Calculated density of states near the Fermi level and maximum atomic spin moment of point defects in crystals that contain oxygen

The values in the table come from vdW-DF-cx calculations in SIESTA and give the density of states near the Fermi level and maximum atomic spin moment of 7 point defects in crystals that contain oxygen. The calculations start from crystal structures relaxed with PBEsol.

| crystal | crystal structure | defect | DOS within 0.4 eV of the Fermi level (states/eV per atom) | max. spin moment of an atom (μB) |
|---|---|---|---|---|
| LaFe2BiO6 | R3 | 25% Ti | 0.347 | 3.62 |
| TiFeO3 | R-3 | Ru-doped, cell of 40 atoms | 0.347 | 3.55 |
| V3CrO8 | Cmmm | Ta-doped, cell of 24 atoms | 0.357 | 2.37 |
| ZnCoO2 | P-4m2 | O interstitial, cell of 33 atoms | 0.500 | 2.26 |
| NbV3O8 | Pmm2 | 12.5% N | 0.348 | 0.61 |
| In2CuO4 | spinel | Li interstitial, cell of 29 atoms | 0.512 | 0.50 |
| Al2CuO4 | spinel | Al vacancy, cell of 27 atoms | 0.744 | 0.00 |

The maximum atomic spin moment is largest for LaFe2BiO6 with 25% Ti, at 3.62 μB, and smallest for the Al vacancy in Al2CuO4, at 0.00 μB. Crystals with a larger maximum atomic spin moment tend to have a lower density of states near the Fermi level, though the relation is not strict. Compared with NbV3O8 with 12.5% N, Ta-doped V3CrO8 has a larger maximum atomic spin moment, 2.37 μB against 0.61 μB, but a density of states near the Fermi level that is higher, 0.357 states/eV per atom against 0.348 states/eV per atom.